# Point defects in crystals that contain bromine compared by distance to the site's neighbours and maximum atomic spin moment

We ran PBE calculations in SIESTA 5.4.2 for 6 point defects in crystals that contain bromine, and the table gives their distance to the site's neighbours and maximum atomic spin moment.

```
crystal	crystal structure	defect	mean distance to neighbours (Å)	max. spin moment of an atom (μB)
K5Br2Cl3	C2/m	11.1% S	3.264	0.910
K6BrCl5	C2/m	20% S	3.258	0.880
BiBr3	–	12.5% Ti, sheet	2.620	0.938
Mg2VBr6	P-31m	16.7% Se	2.569	2.233
TiBr3	–	4.17% Se, sheet	2.434	0.929
VBrO	–	12.5% Cl, sheet	2.421	2.187
```

Crystals with a larger distance to the site's neighbours mostly have a smaller maximum atomic spin moment. Compare K5Br2Cl3 with 11.1% S with K6BrCl5 with 20% S. With 3.264 Å, K5Br2Cl3 with 11.1% S has a larger distance to the site's neighbours than K6BrCl5 with 20% S (3.258 Å), and still its maximum atomic spin moment of 0.910 μB is larger than that of K6BrCl5 with 20% S, which is 0.880 μB.